The table lists the Debye temperature, estimated Vickers hardness and formation energy of 13 crystals that contain arsenic, calculated with PET-MAD-S 1.6 in UPET 0.3.1.

```
crystal	elastic Debye temperature (K)	estimated Vickers hardness (GPa)	formation energy (eV/atom)
Al3Ga3AsP5 (Pmm2)	440.94	7.04	-0.608
AlAs (zinc blende)	383.57	6.05	-0.615
Al2In4AsP5 (Pmm2)	326.50	5.19	-0.469
Al5SbAs3P (Cm)	376.77	5.81	-0.541
Al3B2As2P3 (R3m)	560.29	9.59	-0.308
Al5Sb2As3 (Cm)	334.44	5.26	-0.446
Ga6Sb4AsP (Cm)	283.84	5.26	-0.289
Al2In3As2P3 (Cm)	319.38	5.13	-0.487
Al3AsP2 (C222)	474.31	6.76	-0.690
Al2In2Sb2AsP (Pm)	261.68	4.06	-0.310
Al5As2P3 (I-4m2)	463.00	6.69	-0.682
Al3InSb2As2 (Pmm2)	282.04	4.43	-0.364
Al2GaBAs4 (P-42m)	418.78	8.06	-0.311
```

The estimated Vickers hardness of Al3B2As2P3, 9.59 GPa, is the highest value in the table, and that of Al2In2Sb2AsP, 4.06 GPa, is the lowest. As a tendency, the Debye temperature increases with the estimated Vickers hardness, so crystals with a higher estimated Vickers hardness mostly show a higher Debye temperature. The tendency does not hold for Al2GaBAs4 and Al3AsP2. Although the estimated Vickers hardness of Al2GaBAs4 is higher (8.06 GPa against 6.76 GPa), its Debye temperature is lower (418.78 K against 474.31 K). The 4 crystals that contain indium have a mean estimated Vickers hardness of 4.70 GPa, while the others have one of 6.72 GPa.